Computed work function and density of states near the Fermi level for a set of single layers

In the table, 15 single layers are listed together with their work function and density of states near the Fermi level, obtained from PBE calculations performed in SIESTA 5.4.2. All structures were relaxed beforehand with PBE+D3(BJ), and these geometries were kept for the present calculations.

| crystal | work function (eV) | DOS within 0.2 eV of the Fermi level (states/eV per atom) |
|---|---|---|
| WMoTe4 | 4.37 | 0.2 |
| ZrHfNbTe6 | 4.57 | 0.5 |
| TaSe2 | 4.71 | 0.6 |
| ZrTe2 | 4.80 | 0.3 |
| NbWTe4 | 4.92 | 0.7 |
| NbSe2 | 4.96 | 0.7 |
| TaNbSe2S2 | 4.99 | 0.5 |
| LaYTe6 | 5.04 | 0.2 |
| In2Te3 | 5.27 | 0.4 |
| VSnSe4 | 5.49 | 0.5 |
| VSnSeS3 | 5.68 | 0.5 |
| VInSe4 | 5.70 | 0.6 |
| NbWS4 | 5.76 | 0.4 |
| HfVS4 | 5.86 | 0.5 |
| TaS2 | 5.90 | 0.8 |

Within this set, the density of states near the Fermi level cannot be inferred from the work function in any clear way. The smallest work function was calculated for WMoTe4, 4.37 eV, whereas TaS2 reaches the largest work function in the set, 5.90 eV.